Table of density of states near the Fermi level and work function for films with (110) faces

This table gives the density of states near the Fermi level and work function of 16 films with (110) faces as calculated with PBEsol in GPAW.

| crystal | crystal structure | film | DOS within 0.2 eV of the Fermi level (states/eV per atom) | work function (eV) |
|---|---|---|---|---|
| ScNbGa2(110) | – | 8 Å, Nb at the surface | 0.767 | 3.83 |
| NbC(110) | rock salt | 7.9 Å | 0.510 | 3.85 |
| Al(110) | – | 10 Å, Al at the surface | 0.513 | 4.01 |
| Sn(110) | I4_1/amd | 6.2 Å | 0.944 | 4.16 |
| Co(110) | fcc | 7.4 Å | 1.052 | 4.50 |
| TiSi(110) | rock salt | 7.1 Å | 0.908 | 4.50 |
| AlGaAu(110) | half-Heusler | 4.3 Å | 0.461 | 4.55 |
| AlGa5Pt6(110) | – | 10 Å, Al at the surface | 0.378 | 4.60 |
| Mo(110) | bcc | 8.9 Å | 0.948 | 4.73 |
| Cd2TeSe(110) | – | 8 Å, Te at the surface | 0.261 | 4.75 |
| CoSi2(110) | P4/mmm | 9.5 Å | 0.480 | 4.77 |
| AlPt(110) | – | 9 Å, Al at the surface | 0.391 | 4.78 |
| NiCuSi(110) | half-Heusler | 9.5 Å | 0.475 | 4.79 |
| Ta2AlGa(110) | Pmmm | 9.3 Å | 0.588 | 4.82 |
| Al2CuIr(110) | P4/mmm | 8.4 Å | 0.414 | 4.84 |
| NiCu(110) | P4/nmm | 7.0 Å | 1.122 | 4.85 |

No crystal here exceeds NiCu(110) in density of states near the Fermi level, which reaches 1.122 states/eV per atom, and none falls below Cd2TeSe(110), which comes to 0.261 states/eV per atom. In these data the density of states near the Fermi level does not follow the work function in any evident way. Ta2AlGa(110) and NiCu(110) sit almost level in work function (4.82 eV and 4.85 eV), while their density of states near the Fermi level values, 0.588 states/eV per atom and 1.122 states/eV per atom, are well apart. Averaged over the 6 crystals that contain aluminium, the density of states near the Fermi level is 0.458 states/eV per atom, and over the remaining ones it is 0.747 states/eV per atom.